Volume per atom and density of crystals of space group Pmmm, calculated values

Here are the calculated volume per atom and density for 12 crystals of space group Pmmm, obtained with PBE in VASP 6.6.1. The mean atomic masses are taken from the formulas and were not calculated.

| crystal | volume per atom (Å³) | density (g/cm³) | mean atomic mass (u) |
|---|---|---|---|
| B | 6.7 | 2.68 | 10.8 |
| Be3ReH | 9.1 | 7.84 | 42.9 |
| ZrH4 | 9.5 | 3.34 | 19.1 |
| LiBe4 | 10.4 | 1.37 | 8.6 |
| SiB | 12.0 | 2.70 | 19.4 |
| Al3H2 | 13.0 | 2.13 | 16.6 |
| TaNbO | 13.7 | 11.69 | 96.6 |
| Hf2Al3B | 22.7 | 5.47 | 74.8 |
| Ho2O | 22.8 | 8.40 | 115.3 |
| SrHgN | 36.9 | 4.53 | 100.7 |
| CsBe3Ag | 38.0 | 2.34 | 53.6 |
| RbYP | 54.3 | 2.09 | 68.4 |

Of the crystals in the table, RbYP has the largest volume per atom, 54.3 Å³, and B the smallest volume per atom, 6.7 Å³. Crystals with a larger volume per atom mostly have a higher mean atomic mass as well, though not without exceptions. Compare Al3H2 with Be3ReH: volume per atom 13.0 Å³ against 9.1 Å³, mean atomic mass 16.6 u against 42.9 u. The volume per atom of Al3H2 is larger, and still its mean atomic mass is lower.